# Worked example with crystals of space group Cmmm: bulk modulus and formation energy

In this example, UPET and PET-OMat-S were used to calculate the bulk modulus and formation energy for 9 crystals of space group Cmmm, and the results are collected in the table below.

| crystal | bulk modulus (GPa) | formation energy (eV/atom) |
|---|---|---|
| Sc4AlGaN6 | 193.8 | -1.451 |
| Mn3Co2Ni | 160.9 | -0.064 |
| MnFeCo | 165.1 | 0.042 |
| VNCl | 119.1 | -0.665 |
| TiFe3Co2 | 159.3 | -0.119 |
| FeCoPd2 | 130.6 | -0.009 |
| Al14NiPt | 95.9 | -0.174 |
| MgIn2Sn | 40.6 | -0.056 |
| LaAl2Co | 64.0 | -0.412 |

A first guess might be that bulk modulus and formation energy go together, but in this table they show no clear relation.